**The volume per atom, band gap and density of crystals that contain chlorine**

The table lists the calculated volume per atom, band gap and density of 14 crystals that contain chlorine, obtained at the revPBE+D3(BJ) level with CP2K.

```
crystal        structure  volume per atom (Å³)  band gap (eV)  density (g/cm³)
Ag2BrCl             R-3m                  22.2          0.758              6.2
K2InAgCl6          Fm-3m                  27.9          0.939              3.1
Na3BrCl2           P-6m2                  23.6          4.129              2.6
LiCl           rock salt                  15.6          6.971              2.3
Cs2LiInCl6        P4/mmm                  29.4          0.660              3.4
Rb2InAgBr5Cl        I4mm                  32.5          0.262              4.2
Cs2Li2BrCl3        P-4m2                  30.2          4.958              3.2
AuBiCl4             Cmmm                  28.4          0.880              5.3
Rb2InAgBr3Cl3       Fmm2                  30.9          0.516              4.0
Sr2CN2Cl2           C2/m                  21.4          4.452              3.2
Rb2InAgBrCl5        I4mm                  29.4          0.795              3.7
Na4BrCl3           Pm-3m                  22.9          5.183              2.5
Ba2PCl              R-3m                  34.9          1.264              4.1
Cs2InAgCl6         Fm-3m                  29.7          1.029              3.9
```

At one end of the range was Ag2BrCl, with a density of 6.2 g/cm³. At the other was LiCl, with 2.3 g/cm³. Where the band gap was larger, the density was usually lower. One exception was Ba2PCl compared with Cs2LiInCl6. Its band gap was larger, at 1.264 eV versus 0.660 eV, but its density, at 4.1 g/cm³, was higher than the 3.4 g/cm³ of Cs2LiInCl6.